We report the calculated gap between filled and empty levels, distance to the site's neighbours and maximum atomic spin moment of 10 point defects in crystals that contain germanium. All values come from PBEsol runs in Quantum ESPRESSO 7.5.

```
crystal    crystal structure                      defect  gap between filled and empty levels (eV)  mean distance to neighbours (Å)  max. spin moment of an atom (μB)
Si3GeO8                 C2/m                     12.5% N                                      0.18                            1.831                             0.544
TiSi2GeO8               Immm   N-doped, cell of 36 atoms                                      0.81                            1.881                             0.543
Ti3GeO8                 C222                     4.17% N                                      0.49                            1.972                             0.497
Sc2SiGeO7                 Cm                     14.3% N                                      0.46                            1.725                             0.494
Mg2TiGeO6                 R3  Au-doped, cell of 40 atoms                                      0.42                            2.257                             0.423
SiGeO4                    Cm                     16.7% B                                      0.20                            1.463                             0.234
Si2GeO6                   C2                       25% B                                      0.07                            1.463                             0.182
Ge2SiN4                I-42d                      25% In                                      0.00                            2.038                             0.136
GeO2                    Pbcn  Al-doped, cell of 24 atoms                                      0.00                            1.901                             0.095
Si2GeN4                I-42d   B-doped, cell of 28 atoms                                      0.00                            1.596                             0.078
```

Si3GeO8 with 12.5% N has the largest maximum atomic spin moment in the table at 0.544 μB, while B-doped Si2GeN4 has the smallest at 0.078 μB. In most cases, the maximum atomic spin moment is larger where the gap between filled and empty levels is larger. Sc2SiGeO7 with 14.3% N departs from this trend: its gap between filled and empty levels of 0.46 eV exceeds the 0.18 eV of Si3GeO8 with 12.5% N, yet its maximum atomic spin moment of 0.494 μB is smaller than the 0.544 μB of Si3GeO8 with 12.5% N. Crystals that contain titanium, 3 in number, average 0.488 μB in maximum atomic spin moment, while the rest average 0.252 μB.